Maximum atomic spin moment and substitution energy of niobium-doped crystals from calculation

Here I collect 12 niobium-doped crystals and give their maximum atomic spin moment and substitution energy, each calculated with r2SCAN using VASP.

```
crystal,crystal structure,defect,max. spin moment of an atom (μB),substitution energy (eV)
MnSnO3,R-3,"Nb-doped, cell of 40 atoms",4.529,-2.300
GaCuSe2,I-42d,"Nb-doped, cell of 40 atoms",1.377,0.902
VO2,Pnma,"Nb-doped, cell of 24 atoms",1.373,-1.025
CuInS2,I-42d,"Nb-doped, cell of 32 atoms",1.341,0.327
ZrO2,P4_2/nmc,"Nb-doped, cell of 24 atoms",0.761,3.316
Zr3SiO8,Cmmm,"Nb-doped, cell of 24 atoms",0.730,2.534
ZrHf2SnO8,Pmmm,"Nb-doped, cell of 24 atoms",0.712,3.615
ZrGe3O8,Immm,"Nb-doped, cell of 24 atoms",0.693,-2.894
Sn4Se3S5,R3m,"Nb-doped, cell of 24 atoms",0.594,-0.954
OsSb2,Pnnm,"Nb-doped, cell of 24 atoms",0.585,0.684
CrSi2,P6_222,"Nb-doped, cell of 27 atoms",0.345,0.029
BaWO4,I4_1/a,"Nb-doped, cell of 24 atoms",0.218,1.207
```

Of all the crystals here, Nb-doped ZrHf2SnO8 has the highest substitution energy (3.615 eV), while Nb-doped ZrGe3O8 has the lowest (-2.894 eV). As far as this table goes, the substitution energy does not follow the maximum atomic spin moment in any recognisable way. The mean substitution energy is 1.643 eV for the 4 crystals that contain zirconium and -0.141 eV for all other crystals here.

For these neutral defects, the energies refer to atoms exchanged with the pure elements.